The net spin moment per atom and formation energy in this table belong to 10 crystals of space group C2/c and result from calculations with PBE+U in VASP.

<table>
<tr><th>crystal</th><th>net moment per atom (μB)</th><th>formation energy (eV/atom)</th></tr>
<tr><td>LiMn2PbF9</td><td>0.61</td><td>-2.824</td></tr>
<tr><td>SrMnAgF6</td><td>0.44</td><td>-2.911</td></tr>
<tr><td>CaFeSi2O6</td><td>0.40</td><td>-3.018</td></tr>
<tr><td>Ba3CoRhO6</td><td>0.18</td><td>-2.297</td></tr>
<tr><td>Li4VSbO6</td><td>0.17</td><td>-2.326</td></tr>
<tr><td>Ta2Cd2NiO8</td><td>0.15</td><td>-2.408</td></tr>
<tr><td>TiCoBi2O6</td><td>0.00</td><td>-2.113</td></tr>
<tr><td>Na4Li2Co3O6</td><td>0.00</td><td>-1.531</td></tr>
<tr><td>Sr3CrPdO6</td><td>0.00</td><td>-2.403</td></tr>
<tr><td>K3CrGe2O7</td><td>0.00</td><td>-2.100</td></tr>
</table>

The net spin moment per atom and the formation energy mostly move in opposite directions: where the net spin moment per atom is larger, the formation energy is usually lower. The tendency breaks for LiMn2PbF9 and CaFeSi2O6. With 0.61 μB against 0.40 μB, the net spin moment per atom of LiMn2PbF9 is larger, yet its formation energy (-2.824 eV/atom) is higher than that of CaFeSi2O6 (-3.018 eV/atom). Ba3CoRhO6 and Ta2Cd2NiO8 also break the trend: Ba3CoRhO6 has the larger net spin moment per atom (0.18 μB against 0.15 μB), yet its formation energy is higher (-2.297 eV/atom against -2.408 eV/atom). The mean net spin moment per atom is 0.06 μB for the 3 crystals that contain cobalt and 0.25 μB for the rest.

These calculations do not tell us whether all of these crystals can be made. Some of them exist only on paper.